# Crystals of space group P6_3/mmc that contain carbon: lattice parameter a and density

The table below gives the lattice parameter a and density of 13 crystals of space group P6_3/mmc that contain carbon, which I calculated with LDA in CP2K 2026.2.

| crystal | a (Å) | density (g/cm³) |
|---|---|---|
| Ti3GeC2 | 3.0411 | 5.68 |
| MoC | 2.8799 | 8.86 |
| Zr2Al3C4 | 3.3027 | 5.01 |
| Zr2SnC | 3.3177 | 7.56 |
| Al2GeC | 3.0503 | 4.54 |
| Zr2TlC | 3.3229 | 9.38 |
| SiC | 3.0572 | 2.08 |
| Zr2SeC | 3.4158 | 7.25 |
| Ti3SiC2 | 3.0199 | 4.72 |
| AlMo3C2 | 3.0208 | 7.80 |
| SnC | 3.5010 | 4.90 |
| ScAl3C3 | 3.3035 | 3.46 |
| Ti3AlC2 | 3.0252 | 4.46 |

In this set, knowing the density of a crystal tells little about its lattice parameter a. Taking only the 4 crystals that contain zirconium, the mean lattice parameter a is 3.3398 Å, compared with 3.0999 Å for all other entries.